## Table of minimum direct gaps for crystals that contain sulfur

I calculated the minimum direct gaps of 7 crystals that contain sulfur with revPBE in GPAW, and the table below lists the results. All geometries come from an earlier relaxation with PBE. I took the mean atomic mass from the formula, not from the calculations.

```
crystal,structure,mean atomic mass (u),minimum direct gap (eV)
MgZnCd2S4,I-4,55,1.9
ZnS,zinc blende,49,2.1
MgPbSeS,Pmm2,86,0.5
CdS,wurtzite,72,1.2
SrMgSO,R3m,40,2.4
HfTiS4,P-4m2,59,0.4
Pb2SeS,Pmm2,131,0.5
```

On the whole the minimum direct gap falls as the mean atomic mass rises, with some exceptions. I note MgPbSeS as an exception. Against HfTiS4, it has the higher mean atomic mass (86 u against 59 u), while its minimum direct gap is larger (0.5 eV against 0.4 eV). The minimum direct gap of SrMgSO, 2.4 eV, is the largest minimum direct gap here, while that of HfTiS4, 0.4 eV, is the smallest minimum direct gap.